## Crystals of space group Cmcm: minimum direct gaps

I calculated the minimum direct gaps for 7 crystals of space group Cmcm with r2SCAN+rVV10, using VASP, and put the results in the table below. The structures themselves come from an earlier relaxation with rev-vdW-DF2, not with the method used here. The mean atomic mass doesn't come out of the calculations at all. It is fixed by the formula.

| crystal | mean atomic mass (u) | minimum direct gap (eV) |
|---|---|---|
| TlI | 166 | 2.409 |
| AlB2P3 | 24 | 0.966 |
| CdSe | 96 | 0.830 |
| Sn2O3 | 57 | 2.110 |
| Ge2O3 | 39 | 2.594 |
| Si2O3 | 21 | 0.951 |
| Pb2O3 | 92 | 1.226 |

The minimum direct gap ranges from 0.830 eV for CdSe up to 2.594 eV for Ge2O3. As far as this table goes, the mean atomic mass doesn't follow the minimum direct gap in any consistent way.